This table gives calculated values of the maximum atomic spin moment, degree of spin polarisation near the Fermi level and density of states near the Fermi level for 13 crystals of three elements. The calculations used LDA and were carried out in GPAW 26.7.0. Prior to these calculations, the structures were relaxed with PBEsol.

```
crystal    structure  max. spin moment of an atom (μB)  degree of spin polarisation (%)  DOS within 0.2 eV of the Fermi level (states/eV per atom)
CoMoGe         P-62m                              0.35                            10.24                                                      1.379
Mn3FeSi4          R3                              0.37                             9.23                                                      0.987
Ni2PdPt         C2/m                              0.79                            65.21                                                      1.572
Co3Pt2Re3       Amm2                              1.24                            11.00                                                      1.016
CeFeRu          Imma                              1.65                            30.26                                                      1.380
Co2RhIr         P2/m                              1.69                            37.63                                                      1.638
Co3Ni2Pt3       Pmm2                              1.71                            54.75                                                      1.237
Fe3Co3Pd          R3                              2.50                            47.38                                                      0.984
BaMnS3      P6_3/mmc                              2.56                             9.37                                                      0.368
BaMn2Sb2      I4/mmm                              3.13                            32.62                                                      1.005
MnNi2Sn      Heusler                              3.26                            29.67                                                      0.683
KMnSe2           R3m                              3.51                            51.70                                                      0.667
MnCuF4          Cmmm                              4.02                            99.99                                                      0.438
```

The highest density of states near the Fermi level in the table belongs to Co2RhIr, with 1.638 states/eV per atom. The lowest density of states near the Fermi level is that of BaMnS3, with 0.368 states/eV per atom. The table shows a tendency for the maximum atomic spin moment to decrease as the density of states near the Fermi level increases, such that crystals with a higher density of states near the Fermi level mostly have a smaller maximum atomic spin moment. Co2RhIr and Mn3FeSi4 do not follow the tendency. The density of states near the Fermi level is 1.638 states/eV per atom for Co2RhIr and 0.987 states/eV per atom for Mn3FeSi4, so higher for Co2RhIr, while the maximum atomic spin moment of Co2RhIr (1.69 μB) is larger than that of Mn3FeSi4 (0.37 μB). In the comparison of Ni2PdPt with CoMoGe, the expected relation is again not observed: Ni2PdPt shows the higher density of states near the Fermi level (1.572 states/eV per atom versus 1.379 states/eV per atom), and yet its maximum atomic spin moment of 0.79 μB is larger than the value of 0.35 μB for CoMoGe. The 6 crystals that contain manganese have a mean density of states near the Fermi level of 0.691 states/eV per atom, while the remaining crystals have a mean of 1.315 states/eV per atom. The crystals Mn3FeSi4 and Fe3Co3Pd are almost equal in density of states near the Fermi level (0.987 states/eV per atom and 0.984 states/eV per atom) but distinctly different in maximum atomic spin moment (0.37 μB and 2.50 μB).